# Computed band gaps of crystals of space group R3m that contain sulfur

Here we list band gaps for 13 crystals of space group R3m that contain sulfur. The calculations used PBEsol and were run in VASP 6.6.1. The structures used here come from an earlier relaxation with PBE. Mean atomic mass comes from the chemical formula, not from the calculations.

```json
[
  {"crystal": "Al2CS", "band gap (eV)": 0.818, "mean atomic mass (u)": 24.5},
  {"crystal": "Al3Fe3S4O4", "band gap (eV)": 0.000, "mean atomic mass (u)": 31.5},
  {"crystal": "NiS", "band gap (eV)": 0.000, "mean atomic mass (u)": 45.4},
  {"crystal": "KNbS3", "band gap (eV)": 0.435, "mean atomic mass (u)": 45.6},
  {"crystal": "ZnS", "band gap (eV)": 1.914, "mean atomic mass (u)": 48.7},
  {"crystal": "MgZn3CdS5", "band gap (eV)": 1.453, "mean atomic mass (u)": 49.3},
  {"crystal": "CaMg2HgS4", "band gap (eV)": 1.178, "mean atomic mass (u)": 52.2},
  {"crystal": "ZnCdSeS", "band gap (eV)": 0.467, "mean atomic mass (u)": 72.2},
  {"crystal": "Cd5Te2Se2S", "band gap (eV)": 0.000, "mean atomic mass (u)": 100.7},
  {"crystal": "CdHgSeS", "band gap (eV)": 0.000, "mean atomic mass (u)": 106.0},
  {"crystal": "SnPbSeS", "band gap (eV)": 0.149, "mean atomic mass (u)": 109.2},
  {"crystal": "CdHgTeS", "band gap (eV)": 0.000, "mean atomic mass (u)": 118.2},
  {"crystal": "CdPbTeS", "band gap (eV)": 0.252, "mean atomic mass (u)": 119.8}
]
```

Mean band gap: 1.278 eV for the 3 crystals that contain zinc, 0.283 eV for the others. The mean atomic mass does not follow the band gap in any clear way in these data.